Calculated band gap and estimated Vickers hardness for crystals that contain phosphorus

Calculations with GFN1-xTB in tblite provide the band gap and estimated Vickers hardness of the 13 crystals that contain phosphorus compiled below.

<table>
<tr><th>crystal</th><th>structure</th><th>band gap (eV)</th><th>estimated Vickers hardness (GPa)</th></tr>
<tr><td>B6PN5</td><td>R3</td><td>6.2</td><td>41.27</td></tr>
<tr><td>B6PN5</td><td>P31m</td><td>5.4</td><td>42.27</td></tr>
<tr><td>B3PN2</td><td>Imm2</td><td>3.2</td><td>34.77</td></tr>
<tr><td>BP</td><td>wurtzite</td><td>2.6</td><td>20.69</td></tr>
<tr><td>B4P3N</td><td>P6_3mc</td><td>2.3</td><td>24.73</td></tr>
<tr><td>B4AsP3</td><td>Cm</td><td>2.3</td><td>20.43</td></tr>
<tr><td>B8P3N5</td><td>Cm</td><td>1.9</td><td>31.89</td></tr>
<tr><td>B5As2P3</td><td>R3m</td><td>1.7</td><td>20.13</td></tr>
<tr><td>B8SbAsP6</td><td>Amm2</td><td>1.7</td><td>18.84</td></tr>
<tr><td>B2PN</td><td>R3m</td><td>1.3</td><td>25.79</td></tr>
<tr><td>B4P3N</td><td>Cm</td><td>1.2</td><td>20.89</td></tr>
<tr><td>B4SbAsP2</td><td>Pmm2</td><td>1.1</td><td>17.49</td></tr>
<tr><td>AlB3P2N2</td><td>Cm</td><td>0.8</td><td>14.22</td></tr>
</table>

The estimated Vickers hardness of B6PN5 (P31m), 42.27 GPa, is the highest estimated Vickers hardness in the set. At the other end lies AlB3P2N2, with 14.22 GPa. Crystals with a larger band gap tend to have a higher estimated Vickers hardness. B4AsP3 and B2PN run counter to this trend. The band gap is 2.3 eV for B4AsP3 and 1.3 eV for B2PN, whereas the estimated Vickers hardness is 20.43 GPa and 25.79 GPa, so that the estimated Vickers hardness of B4AsP3 is lower despite its larger band gap. The 8 crystals that contain nitrogen have a mean estimated Vickers hardness of 29.48 GPa, the others one of 19.52 GPa.